# Mean nearest-neighbour distance, minimum optical phonon frequency and maximum zone-centre phonon frequency without LO shift for a set of crystals of three elements

Using PET-MAD-S 1.6 in UPET, we obtained the mean nearest-neighbour distance, minimum optical phonon frequency and maximum zone-centre phonon frequency without LO shift of 14 crystals of three elements. The table shows them.

| crystal | structure | mean nearest-neighbour distance (Å) | min. optical phonon at Γ (cm⁻¹) | max. phonon at Γ, no LO shift (cm⁻¹) |
|---|---|---|---|---|
| Ca2Ge3Pb3 | P-4m2 | 3.23 | -73.5 | 185.3 |
| Al2GaN3 | Immm | 2.02 | 195.1 | 649.2 |
| Pb4Se3S | Pmmm | 3.05 | -45.7 | 173.7 |
| HfNbGe4 | F222 | 2.67 | 92.6 | 249.3 |
| Be3CdF8 | C2/m | 1.70 | -372.4 | 787.2 |
| Hf6CN5 | P-3m1 | 2.26 | 66.7 | 595.2 |
| CdSiN2 | R3m | 1.83 | 126.3 | 1071.6 |
| Au3PdSn2 | C2/m | 2.73 | 25.8 | 172.1 |
| Cd5HgTe6 | C2/m | 2.85 | -63.0 | 180.3 |
| CuAgBr2 | R3m | 2.50 | 21.5 | 171.7 |
| ZrTaB2 | R-3m | 2.35 | 167.6 | 562.0 |
| AlGaAu | R-3m | 2.60 | 46.5 | 261.1 |
| TlPbI3 | Pnma | 3.26 | 12.2 | 119.0 |
| ReWS6 | P4/mmm | 2.32 | -126.5 | 484.9 |

For mean nearest-neighbour distance, TlPbI3 stands at the top with 3.26 Å. Be3CdF8 stands at the bottom with 1.70 Å. In most cases, a larger mean nearest-neighbour distance goes with a lower maximum zone-centre phonon frequency without LO shift. Ca2Ge3Pb3 and CuAgBr2 go against this trend. The mean nearest-neighbour distance of Ca2Ge3Pb3 is larger (3.23 Å against 2.50 Å). Yet its maximum zone-centre phonon frequency without LO shift is higher: 185.3 cm⁻¹ against 171.7 cm⁻¹. In the phonon table, a negative frequency represents an imaginary one. An imaginary frequency implies that the structure is unstable in this form.